Point defects in crystals that contain oxygen: maximum atomic spin moment and gap between filled and empty levels

The maximum atomic spin moment and gap between filled and empty levels given here for 8 point defects in crystals that contain oxygen were calculated, with SCAN as the method and VASP as the code. All structures were first relaxed with HSE06 and then used as they were.

```
crystal  crystal structure                              defect  max. spin moment of an atom (μB)  gap between filled and empty levels (eV)
In2O3                 R-3c          Au-doped, cell of 30 atoms                               0.9                                       0.5
ZnSiO3                 R3m                             16.7% N                               0.6                                       0.6
CaSiO3    cubic perovskite           H-doped, cell of 40 atoms                               0.2                                       0.7
LuVO4             I4_1/amd                             12.5% P                               0.3                                       0.8
GeO2                P3_121           V-doped, cell of 27 atoms                               0.9                                       0.8
Li2O                  Pnma           P-doped, cell of 48 atoms                               0.3                                       1.0
PdN2O6                   –  N vacancy, sheet, cell of 35 atoms                               0.4                                       1.5
HfO2              P4_2/nmc          Cr-doped, cell of 24 atoms                               1.9                                       2.7
```

Sorting by the maximum atomic spin moment does not put the gap between filled and empty levels in any recognisable order here. Cr-doped HfO2 has the largest gap between filled and empty levels in the table, 2.7 eV, and Au-doped In2O3 the smallest, 0.5 eV.